Using VASP 6.6.1 with PBEsol, maximum shift of a host atom and gap between filled and empty levels were computed for 11 magnesium interstitials in crystals that contain oxygen, and these values make up the table below.

```
crystal	crystal structure	defect	max. shift of a host atom (Å)	gap between filled and empty levels (eV)
Mg2SiO4	Pbam	Mg interstitial, cell of 29 atoms	0.8	1.349
MgZn5O6	P3m1	Mg interstitial, cell of 37 atoms	0.7	0.507
MgZn3O4	P3m1	Mg interstitial, cell of 33 atoms	0.5	0.000
MgZnO2	Pmc2_1	Mg interstitial, cell of 33 atoms	1.1	1.532
MgO	wurtzite	Mg interstitial, cell of 37 atoms	0.4	0.000
MgTi2GeO6	R3	Mg interstitial, cell of 41 atoms	0.5	0.000
MgSe2O5	Pbcn	Mg interstitial, cell of 33 atoms	1.2	2.570
BaSrMgTeO6	F-43m	Mg interstitial, cell of 41 atoms	1.0	1.165
MgGaInO4	R3m	Mg interstitial, cell of 29 atoms	0.9	0.000
Ba2MgWO6	Fm-3m	Mg interstitial, cell of 31 atoms	0.5	0.000
MgZn2CdO4	P3m1	Mg interstitial, cell of 33 atoms	1.3	0.359
```

Of all entries, the Mg interstitial in MgZn2CdO4 shows the largest maximum shift of a host atom (1.3 Å), while the Mg interstitial in MgO shows the smallest (0.4 Å). Next, set gap between filled and empty levels against maximum shift of a host atom. On the whole, the crystals with a larger gap between filled and empty levels are those with a larger maximum shift of a host atom. Against the tendency, the Mg interstitial in Mg2SiO4 combines a larger gap between filled and empty levels than the Mg interstitial in MgZn2CdO4 (1.349 eV against 0.359 eV) with a maximum shift of a host atom that is smaller (0.8 Å against 1.3 Å). Another exception appears with the Mg interstitial in MgZn5O6 and the Mg interstitial in MgGaInO4: the Mg interstitial in MgZn5O6 has the larger gap between filled and empty levels (0.507 eV against 0.000 eV), yet its maximum shift of a host atom is smaller than that of the Mg interstitial in MgGaInO4 (0.7 Å against 0.9 Å).